Table of ionisation energy and mean nearest-neighbour distance for films with (110) faces that contain silicon

The following data cover 11 films with (110) faces that contain silicon. For each, the table gives the ionisation energy and mean nearest-neighbour distance, calculated with r2SCAN in the unnamed code.

| crystal | crystal structure | film | ionisation energy (eV) | mean nearest-neighbour distance (Å) |
|---|---|---|---|---|
| SiGeO4(110) | C222_1 | 5.0 Å | 8.8 | 1.650 |
| SnSiO4(110) | C222_1 | 5.1 Å | 8.6 | 1.696 |
| Cs2SiF6(110) | Fm-3m | 12.5 Å | 8.2 | 2.003 |
| Li2SiO3(110) | Cmc2_1 | 13.7 Å | 7.1 | 1.696 |
| MgSiO3(110) | Cmcm | 5.2 Å | 7.1 | 1.752 |
| Si2N2O(110) | Cmc2_1 | 9.4 Å | 6.9 | 1.646 |
| Cu2SiS3(110) | Cmc2_1 | 5.4 Å | 5.5 | 2.143 |
| Sr2HfSiO6(110) | Fm-3m | 10.9 Å | 5.3 | 1.967 |
| VCoSi(110) | half-Heusler | 15.3 Å | 4.5 | 2.287 |
| CdSiBi2(110) | I-42d | 9.2 Å | 4.4 | 2.717 |
| BaSrSi4(110) | C222_1 | 13.3 Å | 3.4 | 2.646 |

The largest mean nearest-neighbour distance in the table belongs to CdSiBi2(110) (2.717 Å). The smallest mean nearest-neighbour distance belongs to Si2N2O(110) (1.646 Å). The ionisation energy and the mean nearest-neighbour distance tend to run in opposite directions here. Where the ionisation energy is higher, the mean nearest-neighbour distance is mostly smaller. One exception is Cs2SiF6(110). Its ionisation energy is higher than that of Si2N2O(110) (8.2 eV against 6.9 eV), yet its mean nearest-neighbour distance is larger (2.003 Å against 1.646 Å).